We ran PBEsol calculations in GPAW for 15 crystals that contain antimony and report their maximum atomic spin moment and density of states near the Fermi level in the following table. The relaxation of the structures was carried out with PBE, before the calculations reported here.

\begin{tabular}{lrr}
\hline
crystal & max. spin moment of an atom (μB) & DOS within 0.2 eV of the Fermi level (states/eV per atom) \\
\hline
MnPdSb (half-Heusler) & 3.82 & 0.308 \\
MnPtSb (half-Heusler) & 3.77 & 0.308 \\
MnNiSb (half-Heusler) & 3.58 & 0.253 \\
Mn2PbSb (P-6m2) & 3.19 & 0.562 \\
FeRuSb2O6 (C2/m) & 3.18 & 0.697 \\
Mn3FeSb4 (P2/m) & 3.14 & 0.880 \\
MnSb (NiAs type) & 3.13 & 0.623 \\
MnCoSb (half-Heusler) & 3.10 & 0.582 \\
CrSb (NiAs type) & 2.65 & 0.570 \\
CrWSb2 (P-6m2) & 2.62 & 0.671 \\
FePtSb (P-62m) & 2.58 & 1.259 \\
Fe2Cu2SbAs (P4mm) & 2.30 & 0.484 \\
CeTi2Ga2Sb (P4mm) & 0.63 & 1.658 \\
Co2Cu2SbAs (P4mm) & 0.01 & 0.824 \\
VWSb2 (P-6m2) & 0.00 & 0.894 \\
\hline
\end{tabular}

The largest maximum atomic spin moment belongs to MnPdSb, at 3.82 μB. The smallest belongs to VWSb2, at 0.00 μB. As a rule, the density of states near the Fermi level tends to be lower where the maximum atomic spin moment is larger. Compare FeRuSb2O6 and Fe2Cu2SbAs: FeRuSb2O6 has a larger maximum atomic spin moment, 3.18 μB against 2.30 μB, and still its density of states near the Fermi level of 0.697 states/eV per atom is higher than the 0.484 states/eV per atom of Fe2Cu2SbAs. Likewise, Mn3FeSb4 has a larger maximum atomic spin moment than CrSb, at 3.14 μB compared with 2.65 μB, and still its density of states near the Fermi level is higher, with 0.880 states/eV per atom for Mn3FeSb4 against 0.570 states/eV per atom for CrSb. The series MnNiSb 3.58 μB, MnPdSb 3.82 μB, MnPtSb 3.77 μB replaces one element by the next member of its group, and the maximum atomic spin moment goes up and down along the way. Compare CrWSb2 (maximum atomic spin moment 2.62 μB, density of states near the Fermi level 0.671 states/eV per atom) with FePtSb (maximum atomic spin moment 2.58 μB, density of states near the Fermi level 1.259 states/eV per atom): close in the first, clearly apart in the second. The mean maximum atomic spin moment is 3.39 μB among the 7 crystals that contain manganese and 1.75 μB among all others.